# Crystals that contain nitrogen, calculated bulk modulus, shear modulus and elastic constant C33

VASP calculations with LDA give the bulk modulus, shear modulus and elastic constant C33 listed here for 8 crystals that contain nitrogen.

| crystal | structure | bulk modulus (GPa) | shear modulus (GPa) | C33 (GPa) |
|---|---|---|---|---|
| CrWMo2N4 | P-3m1 | 406.37 | 241.5 | 849.87 |
| HfN | NiAs type | 303.44 | 191.8 | 613.53 |
| ZrN | NiAs type | 278.04 | 167.2 | 564.61 |
| BeGeN2 | I-42d | 213.37 | 147.8 | 354.93 |
| Y3InN4 | R-3m | 183.14 | 108.2 | 331.57 |
| AlBAsN | R3m | 159.33 | 106.2 | 364.53 |
| BePbN2 | I-42d | 153.25 | 81.8 | 211.39 |
| NaNO3 | R-3c | 41.02 | 17.4 | 43.15 |

CrWMo2N4 has the highest elastic constant C33 in the table, 849.87 GPa, and NaNO3 the lowest, 43.15 GPa. Crystals with a higher elastic constant C33 mostly have a higher shear modulus as well. The trend fails for AlBAsN against BeGeN2. Elastic constant C33: 364.53 GPa and 354.93 GPa. Shear modulus: 106.2 GPa and 147.8 GPa. So AlBAsN has the higher elastic constant C33, yet its shear modulus is lower.